For 11 crystals of three elements I computed the elastic constant C44, elastic constant C12 and elastic constant C13 with SevenNet-l3i5 in SevenNet, and the results are collected in the table below. The mean atomic mass given in the table is derived from the formula alone.

\begin{tabular}{lrrrrr}
\hline
crystal & structure & C44 (GPa) & mean atomic mass (u) & C12 (GPa) & C13 (GPa) \\
\hline
BaNiSe2 & R-3m & 21 & 88 & 120 & 50 \\
TaAlN2 & P-3m1 & 121 & 59 & 191 & 71 \\
Al4CuRh & I422 & 27 & 46 & 125 & 94 \\
CoSnO3 & R32 & 42 & 45 & 130 & 106 \\
Ni2Cu3Rh3 & R-3m & 27 & 77 & 157 & 112 \\
ZrW2Si2 & I4/mmm & 50 & 103 & 149 & 132 \\
CoPdGe & P-62m & 52 & 79 & 135 & 153 \\
Ni3PtSi8 & P4/mmm & 22 & 50 & 128 & 155 \\
Al2PtRh & P4/mmm & 54 & 88 & 207 & 177 \\
NiPtRu2 & P4/mmm & 96 & 114 & 222 & 180 \\
ZrVN2 & P-3m1 & 89 & 43 & 209 & 244 \\
\hline
\end{tabular}

- There is a general tendency for the elastic constant C12 to be higher where the elastic constant C13 is higher, with some exceptions.
- The trend breaks for Ni3PtSi8 relative to TaAlN2, where a higher elastic constant C13 (155 GPa rather than 71 GPa) comes with an elastic constant C12 that is lower, namely 128 GPa rather than 191 GPa.
- Splitting the table, the 3 crystals that contain platinum come to a mean elastic constant C13 of 171 GPa, and the others to 120 GPa.
- The elastic constant C13 spans from 50 GPa for BaNiSe2 up to 244 GPa for ZrVN2.